For 9 crystals of space group Amm2 we have calculated the densities of states near the Fermi level with RPBE, using Quantum ESPRESSO 7.5, and the results are collected in the following table. The geometry of each crystal comes from an earlier relaxation with PBE, which is a different method from the one used here. Unlike the other columns, the mean atomic mass is not calculated but follows from the formula alone.

```
crystal,mean atomic mass (u),DOS within 0.2 eV of the Fermi level (states/eV per atom)
TiWSi4,57.3,0.56
YScSb4,103.5,0.54
Zr2VRu3Si3,69.0,0.62
LiBC5,11.1,0.02
Zr2VPd3Si3,70.8,0.47
HfTiSi4,56.4,0.24
TiMoSi4,42.7,0.59
Zr2VCo3Si3,54.9,0.77
Zr2VIr3Si3,99.4,0.54
```

The mean atomic mass and the density of states near the Fermi level do not appear to be related in any clear way for these crystals. Of all the crystals in the table, Zr2VCo3Si3 has the highest density of states near the Fermi level, 0.77 states/eV per atom, and LiBC5 the lowest, 0.02 states/eV per atom.